# On the outward shift of the neighbours and maximum shift of a host atom of point defects in crystals that contain oxygen

Collected below are the outward shift of the neighbours and maximum shift of a host atom of 11 point defects in crystals that contain oxygen, obtained from SevenNet-0 calculations carried out with SevenNet 0.13.0.

\begin{tabular}{lrrrr}
\hline
crystal & crystal structure & defect & mean outward shift of neighbours (Å) & max. shift of a host atom (Å) \\
\hline
HfZn2GeO6 & R3 & Ge-on-Zn antisite (site 1 of 2), cell of 40 atoms & 0.2 & 0.19 \\
Al3InO6 & R3 & Al vacancy (site 3 of 3), cell of 39 atoms & 0.2 & 0.22 \\
LaFeBi2O6 & R3 & Bi vacancy (3-fold site), cell of 29 atoms & 0.3 & 0.40 \\
GeO2 & P3\_221 & Ge vacancy, cell of 26 atoms & -0.2 & 0.61 \\
WSiGe2O8 & Immm & Si-on-Ge antisite, cell of 24 atoms & -0.1 & 0.09 \\
Al4Bi2O9 & Pbam & Al vacancy (4-fold site), cell of 29 atoms & 0.2 & 1.03 \\
Zr2SiGeO8 & I-4 & Ge-on-Zr antisite (site 2 of 2), cell of 24 atoms & -0.1 & 0.14 \\
HfO2 & I4\_1/amd & Hf vacancy, cell of 29 atoms & 0.2 & 0.23 \\
IrO2 & P4\_2/mnm & O vacancy, cell of 23 atoms & 0.1 & 0.16 \\
Hf4Si2GeSnO16 & P-4m2 & O vacancy (site 1 of 4), cell of 23 atoms & -0.3 & 0.27 \\
Sc2AlInO6 & R3 & Sc vacancy (site 2 of 2), cell of 39 atoms & 0.2 & 0.26 \\
\hline
\end{tabular}

No crystal in the table exceeds the Al vacancy in Al4Bi2O9 in maximum shift of a host atom (1.03 Å), and none falls below the Si-on-Ge antisite in WSiGe2O8 (0.09 Å). No clear relation between outward shift of the neighbours and maximum shift of a host atom emerges from this table. The 3 crystals that contain aluminium have a mean maximum shift of a host atom of 0.50 Å, compared with 0.26 Å for the rest.